**Crystals of space group Pmm2 that contain oxygen: band gap and density**

Below are 11 crystals of space group Pmm2 that contain oxygen. For each, the table gives band gap and density as calculated with r2SCAN+rVV10 in the unnamed code.

```
crystal     band gap (eV)  density (g/cm³)
ZrHf3O8              4.99            9.463
ZrSn2Pb3O9           2.57            8.726
TaSn2BiO6            1.87            7.494
BaZr2PbO6            3.92            7.064
Zr2SnPbO6            1.84            6.988
SrZr2PbO6            3.88            6.631
CaZr2PbO6            3.75            6.133
CuSn3O4              0.00            5.978
BaSrTi2O6            2.25            5.626
Ca2NbBiO6            1.69            4.917
MgGe5O6              0.78            4.651
```

A higher density mostly goes with a larger band gap in this table. Compare TaSn2BiO6 with SrZr2PbO6. TaSn2BiO6 has the higher density (7.494 g/cm³ against 6.631 g/cm³), but its band gap is smaller (1.87 eV against 3.88 eV).

ZrSn2Pb3O9 and BaZr2PbO6 do not follow the trend either. The density of ZrSn2Pb3O9 (8.726 g/cm³) is higher than that of BaZr2PbO6 (7.064 g/cm³), but the band gap of ZrSn2Pb3O9 (2.57 eV) is smaller than the band gap of BaZr2PbO6 (3.92 eV). BaZr2PbO6 and Zr2SnPbO6 have nearly the same density, 7.064 g/cm³ and 6.988 g/cm³. Their band gap differs clearly: 3.92 eV for BaZr2PbO6, 1.84 eV for Zr2SnPbO6.